**Calculated band gap and volume per atom of crystals of space group P4_2/mnm**

For 7 crystals of space group P4_2/mnm, the band gap and volume per atom were calculated with SCAN in VASP, and the results are collected in the table. The mean atomic mass follows from the formula alone and does not come from the calculations.

| crystal | band gap (eV) | volume per atom (Å³) | mean atomic mass (u) |
|---|---|---|---|
| TiSe2 | 0.00 | 22.664 | 68.6 |
| TiS2 | 0.00 | 19.576 | 37.3 |
| Ga3Ir | 0.17 | 17.083 | 100.3 |
| Ga3Co | 0.00 | 15.046 | 67.0 |
| HfO2 | 4.44 | 12.257 | 70.2 |
| GeO2 | 2.16 | 9.412 | 34.9 |
| SiO2 | 6.48 | 7.767 | 20.0 |

Of the crystals listed, 3 contain oxygen. Their mean band gap is 4.36 eV, while that of the others is 0.04 eV. Crystals with a larger volume per atom tend to have a smaller band gap. Ga3Ir and Ga3Co go against this tendency. The volume per atom of Ga3Ir is larger (17.083 Å³ against 15.046 Å³), while its band gap is larger: 0.17 eV against 0.00 eV.